### Calculated change in volume per atom, distance to the site's neighbours and substitution energy for molybdenum-doped crystals

The change in volume per atom, distance to the site's neighbours and substitution energy of 11 molybdenum-doped crystals were calculated with rev-vdW-DF2, using VASP 6.6.1, and are given in the table.

| crystal | crystal structure | defect | change in volume (%) | mean distance to neighbours (Å) | substitution energy (eV) |
|---|---|---|---|---|---|
| ZrTe5 | Cmcm | Mo-doped, cell of 36 atoms | −1.3 | 2.859 | 3.16 |
| BiSe | P-3m1 | Mo-doped, cell of 36 atoms | −2.2 | 2.840 | 3.18 |
| VCoTe4 | P-6m2 | Mo-doped, cell of 24 atoms | −0.5 | 2.728 | 0.27 |
| W4Te7Se | Pm | Mo-doped, cell of 24 atoms | −0.1 | 2.684 | −0.57 |
| YNbSe4 | P2/m | Mo-doped, cell of 24 atoms | −1.2 | 2.588 | 1.73 |
| W2TeSeS2 | P3m1 | Mo-doped, cell of 24 atoms | −0.1 | 2.570 | −0.45 |
| TaWSe4 | P-6m2 | Mo-doped, cell of 24 atoms | 0.0 | 2.559 | −0.41 |
| SnSeS | P3m1 | Mo-doped, cell of 24 atoms | −2.0 | 2.452 | −0.12 |
| WSeS | P-6m2 | Mo-doped, cell of 24 atoms | −0.1 | 2.432 | −0.24 |
| NbReW2S8 | Pmm2 | Mo-doped, cell of 24 atoms | −0.1 | 2.420 | −0.23 |
| ReNCl4 | I4 | Mo-doped, cell of 24 atoms | −0.6 | 1.708 | −0.02 |

Crystals with a larger change in volume per atom mostly have a lower substitution energy, with some exceptions. One exception: the change in volume per atom of Mo-doped VCoTe4 is larger than that of Mo-doped SnSeS, −0.5 % against −2.0 %, yet its substitution energy, 0.27 eV, is higher than −0.12 eV. A further exception is Mo-doped TaWSe4 versus Mo-doped W4Te7Se. Despite the larger change in volume per atom of Mo-doped TaWSe4, 0.0 % against −0.1 %, its substitution energy is higher, −0.41 eV against −0.57 eV. Change in volume per atom spans from −2.2 % for Mo-doped BiSe to 0.0 % for Mo-doped TaWSe4. The 5 crystals that contain tungsten have a mean change in volume per atom of −0.1 %, the rest −1.3 %. Each defect is neutral, and its energy is for atoms exchanged with the pure elements.